We calculated the bulk modulus and density of 14 crystals that contain niobium with SevenNet-l3i5, running the calculations in SevenNet. The table gathers the results.

```
crystal            structure  bulk modulus (GPa)  density (g/cm³)
NbW2C3                    Cm                 301            12.72
Ta2Nb2CN3              P-6m2                 322            11.20
Zr3HfNbN5               Imm2                 264             8.59
NbZn2            cubic Laves                 147             8.18
TiNb5N6                P-3m1                 280             7.62
TaNb3O8                 P2/m                 204             6.63
HfNb3O8                 Pmmm                 224             6.52
BaNbO3      cubic perovskite                 167             6.44
TaNbVSi6                  P2                 186             6.42
BaSrTiNbO6             F-43m                 158             5.74
LiNb4O5F              P4/mmm                 159             5.43
Ti2NbP2C                P3m1                 163             5.27
Li2NbSbO6               P4/m                 139             4.63
NbSi5SnC5                 Pm                 112             4.26
```

Scanning the density column, you will find the largest value for NbW2C3, at 12.72 g/cm³, and the smallest for NbSi5SnC5, at 4.26 g/cm³. There is a tendency here, though not a strict law. A higher density generally goes with a higher bulk modulus.

Not every pair follows this rule. NbZn2 has a higher density than TaNbVSi6 (8.18 g/cm³ against 6.42 g/cm³), yet its bulk modulus is lower: 147 GPa against 186 GPa. If we take only the crystals that contain nitrogen, there are 3 of them, and their mean density is 9.14 g/cm³. The remaining ones come to 6.57 g/cm³.